## Net spin moment per atom and degree of spin polarisation near the Fermi level of crystals of the WC type

The net spin moment per atom and degree of spin polarisation near the Fermi level of 6 crystals of the WC type were calculated with WC. The program was FLEUR. The results are in the table. Structure relaxation was done earlier, with PBEsol. The mean atomic mass does not come from the calculations. It is found from the formula alone.

```
crystal  mean atomic mass (u)  net moment per atom (μB)  degree of spin polarisation (%)
CoPd                       83                       1.1                             73.1
CoPt                      127                       1.1                             62.9
TaCo                      120                       0.4                             15.5
ZnCo                       62                       0.6                             59.7
CoCu                       61                       0.8                             66.0
CoAg                       83                       0.8                             71.9
```

Crystals with a higher degree of spin polarisation near the Fermi level mostly have a larger net spin moment per atom as well. Compare CoAg and CoPt. The degree of spin polarisation near the Fermi level is higher for CoAg, 71.9 % against 62.9 %. Still, the net spin moment per atom of CoAg is smaller, 0.8 μB against 1.1 μB. Of all the crystals, CoPd has the highest degree of spin polarisation near the Fermi level. It is 73.1 %. At the other end stands TaCo, with 15.5 %.